Comparison of elastic constant C44 and longitudinal speed of sound across crystals of space group P4mm

Calculations with MACE-MPA-0 in MACE were carried out for 15 crystals of space group P4mm, and the resulting elastic constant C44 and longitudinal speed of sound are tabulated below.

```
crystal     C44 (GPa)  longitudinal speed of sound (km/s)
ZnPdRuPb           30                                 3.5
FeCu3Sb2           33                                 3.8
Cu2AgPt            69                                 4.0
PbTiO3             33                                 4.3
CdCoNiGe           61                                 4.6
HfAlCoRh           79                                 4.9
FeCo2Ni4Pt        126                                 5.6
TaWSi2Ge2         120                                 5.7
FeCoNi2           120                                 5.8
Mg2ZnCdO4          58                                 5.8
Ti3CoRuMo          46                                 5.8
TiIr3Ru3Mo        179                                 5.9
TiTaNbCo9         141                                 6.0
Co3NiPtRu5        171                                 6.1
ZrHfTi2N4         105                                 7.4
```

Of the crystals listed, ZrHfTi2N4 has the highest longitudinal speed of sound (7.4 km/s), while ZnPdRuPb has the lowest longitudinal speed of sound (3.5 km/s). As a rule, though not without exceptions, the elastic constant C44 is higher for those crystals whose longitudinal speed of sound is higher. An exception to this is found in Ti3CoRuMo and HfAlCoRh. The longitudinal speed of sound of Ti3CoRuMo is higher (5.8 km/s against 4.9 km/s), yet its elastic constant C44 is lower, at 46 GPa compared with 79 GPa. A further exception is given by Mg2ZnCdO4 and FeCo2Ni4Pt: Mg2ZnCdO4 has the higher longitudinal speed of sound (5.8 km/s against 5.6 km/s), yet its elastic constant C44 of 58 GPa is lower than the 126 GPa found for FeCo2Ni4Pt. A similar longitudinal speed of sound does not guarantee a similar elastic constant C44. For Mg2ZnCdO4 and TiIr3Ru3Mo, the longitudinal speed of sound is 5.8 km/s and 5.9 km/s, but the elastic constant C44 is 58 GPa and 179 GPa. These calculations say nothing about whether each crystal can be made. Some of the crystals considered exist only on paper.